I calculated shear modulus and mean nearest-neighbour distance for 11 crystals of space group Cm with PET-OMAD-S, using UPET. The results are collected in the table below.

| crystal | shear modulus (GPa) | mean nearest-neighbour distance (Å) |
|---|---|---|
| ZnCd3Hg4Te8 | 13.07 | 2.7694 |
| Sc3Ga2InN6 | 115.77 | 2.1635 |
| Al3Ga3AsN5 | 79.43 | 1.9476 |
| Si5SnC2 | 60.73 | 2.0376 |
| Zn2Be2Te3S | 32.70 | 2.3297 |
| Ga8Sb3As5 | 33.24 | 2.4862 |
| ZrSiGe4Sn2 | 20.02 | 2.5033 |
| In5As2P3 | 28.78 | 2.5633 |
| AlGa4As2P3 | 41.52 | 2.3752 |
| Al3Ga3Sb2As3P | 34.94 | 2.4482 |
| Si2Ge3Sn | 33.32 | 2.4282 |

- The mean nearest-neighbour distance and the shear modulus tend to move in opposite directions: a larger mean nearest-neighbour distance usually comes with a lower shear modulus.
- Al3Ga3Sb2As3P and Zn2Be2Te3S are an exception. Al3Ga3Sb2As3P has the larger mean nearest-neighbour distance (2.4482 Å against 2.3297 Å). Yet its shear modulus is higher, at 34.94 GPa against 32.70 GPa.
- The highest shear modulus in the table belongs to Sc3Ga2InN6 (115.77 GPa), the lowest to ZnCd3Hg4Te8 (13.07 GPa).